**Debye temperature, formation energy and mean nearest-neighbour distance: calculated values for crystals of space group C2/m**

The 13 crystals of space group C2/m in this table are compared by Debye temperature, formation energy and mean nearest-neighbour distance. The calculations used SevenNet-l3i5 and were run in SevenNet. No calculation is involved in the mean atomic mass, which follows from the composition given by the formula.

```
crystal        mean atomic mass (u)  elastic Debye temperature (K)  formation energy (eV/atom)  mean nearest-neighbour distance (Å)
CdAuP3                           80                          176.9                     −0.0972                                 2.33
ZrHf2NbO8                        56                          460.3                     −3.1531                                 2.09
Lu3In2P5                         91                          250.5                     −0.9029                                 2.75
TiTa2Nb2N5                       67                          393.7                     −1.1181                                 2.14
Ti7NbN8                          34                          751.2                     −1.6744                                 2.11
CoPd2Rh                          94                          341.2                      0.1114                                 2.68
Mg4Cd3O7                         39                          501.7                     −1.9022                                 2.14
CaMnTe2                          88                          202.8                     −0.8192                                 3.03
Ba2Bi2Se3O2                     107                          171.8                     −1.5163                                 2.52
CoNi2Sn2S2                       68                          252.2                     −0.3843                                 2.32
Zr7NbN8                          53                          579.6                     −1.6225                                 2.27
Hf7NbN8                          91                          426.5                     −1.6994                                 2.23
Al4Co2NiCuRu4                    63                          400.7                     −0.3540                                 2.52
```

- No crystal in the table exceeds the Debye temperature of Ti7NbN8, which is 751.2 K, and none falls below that of Ba2Bi2Se3O2, which is 171.8 K.
- Sorted by mean atomic mass, the crystals fall roughly into the reverse order by Debye temperature. A higher mean atomic mass usually comes with a lower Debye temperature.
- CoPd2Rh and CdAuP3 run against this tendency. Although the mean atomic mass of CoPd2Rh is higher, 94 u as against 80 u, its Debye temperature (341.2 K) is higher than that of CdAuP3 (176.9 K).
- In the series Ti7NbN8 751.2 K, Zr7NbN8 579.6 K, Hf7NbN8 426.5 K, one element is replaced at each step by the next element down its group, and the Debye temperature decreases every time.